Band gap, density and mean nearest-neighbour distance of crystals that contain phosphorus

Each row holds one of 13 crystals that contain phosphorus, with its band gap, density and mean nearest-neighbour distance as calculated by N12 in VASP 6.6.1.

| crystal | structure | band gap (eV) | density (g/cm³) | mean nearest-neighbour distance (Å) |
|---|---|---|---|---|
| Mg2PN3 | Cmc2_1 | 4.03 | 3.21 | 1.76 |
| Zn2Si2As3P | C2 | 1.26 | 4.52 | 2.31 |
| CaMn2P2 | P-3m1 | 0.00 | 4.47 | 2.34 |
| AlInP2 | I-42d | 1.89 | 3.83 | 2.39 |
| ZnSnP2 | I-42d | 1.20 | 4.62 | 2.40 |
| In6Sb3PN2 | Cm | 0.00 | 5.91 | 2.42 |
| Ga2In2AsP3 | Pmm2 | 0.84 | 4.85 | 2.42 |
| Zn2Pb2As3P | C2 | 0.00 | 6.48 | 2.46 |
| ZnSnSbP | Cc | 0.29 | 5.33 | 2.47 |
| In6Sb3As2P | Cm | 0.00 | 5.56 | 2.65 |
| BaMg2P2 | P-3m1 | 1.19 | 3.45 | 2.71 |
| KIn3P2Te2 | P-4m2 | 0.28 | 4.43 | 2.71 |
| In6Bi2Sb3P | Cm | 0.00 | 6.07 | 2.75 |

In most cases, a crystal whose band gap is larger has a lower density. Compare ZnSnSbP with CaMn2P2: ZnSnSbP has a larger band gap (0.29 eV against 0.00 eV), and still its density is higher (5.33 g/cm³ against 4.47 g/cm³).